Crystals with the fluorite structure: mean nearest-neighbour distance and density of states near the Fermi level

None of the values below were measured. The mean nearest-neighbour distance and density of states near the Fermi level of these 12 crystals with the fluorite structure were calculated with PBE in VASP. No calculation was needed for the mean atomic mass, which the formula determines.

| crystal | mean nearest-neighbour distance (Å) | DOS within 0.2 eV of the Fermi level (states/eV per atom) | mean atomic mass (u) |
|---|---|---|---|
| AuSn2 | 2.945 | 0.576 | 145 |
| PtSn2 | 2.837 | 0.363 | 144 |
| SiGe2 | 2.692 | 0.524 | 58 |
| RhMo2 | 2.591 | 1.188 | 98 |
| AlMo2 | 2.583 | 1.289 | 73 |
| NiW2 | 2.501 | 1.269 | 142 |
| NiPt2 | 2.496 | 1.250 | 150 |
| RuSi2 | 2.458 | 0.771 | 52 |
| CoSi2 | 2.319 | 0.350 | 38 |
| ZrH2 | 2.082 | 0.469 | 31 |
| MoH2 | 1.910 | 0.422 | 33 |
| VH2 | 1.823 | 0.484 | 18 |

Where the mean atomic mass is higher, the mean nearest-neighbour distance is mostly larger too. The tendency has exceptions, among them NiPt2 and SiGe2. Although the mean atomic mass of NiPt2 is higher, at 150 u against 58 u, its mean nearest-neighbour distance is smaller: 2.496 Å against 2.692 Å. Looking at mean nearest-neighbour distance alone, AuSn2 leads with 2.945 Å, and VH2 trails with 1.823 Å.